### Net spin moments per atom in crystals that contain oxygen

Here we look at 7 crystals that contain oxygen. The table shows their net spin moments per atom. We calculated these values with r2SCAN, using VASP 6.6.1. The structures used here were not relaxed with the same method. They were relaxed beforehand with PBE+U. The mean atomic mass is not a calculated result. It follows directly from the chemical formula.

```
crystal,structure,mean atomic mass (u),net moment per atom (μB)
K2CoAs2O7,P-42_1m,33.25,0.0
Mn4CoNi3O12,C2/m,32.34,0.1
CsFeMo2O8,P-3m1,42.39,0.4
Mg4CrInO7,P6_3/mmc,28.93,0.2
SrCo7O9,P4/mmm,37.89,1.0
Li3FeB3O7,P-1,15.79,0.0
MnAg2O2F,P-3m1,53.61,0.7
```

Now compare the net spin moment per atom with the mean atomic mass. Crystals with a larger net spin moment per atom mostly have a higher mean atomic mass as well. This is a tendency, not a strict rule. Not every crystal follows this trend. Compare Mg4CrInO7 with K2CoAs2O7. Mg4CrInO7 has the larger net spin moment per atom of the two, 0.2 μB against 0.0 μB. Yet its mean atomic mass is lower, 28.93 u against 33.25 u.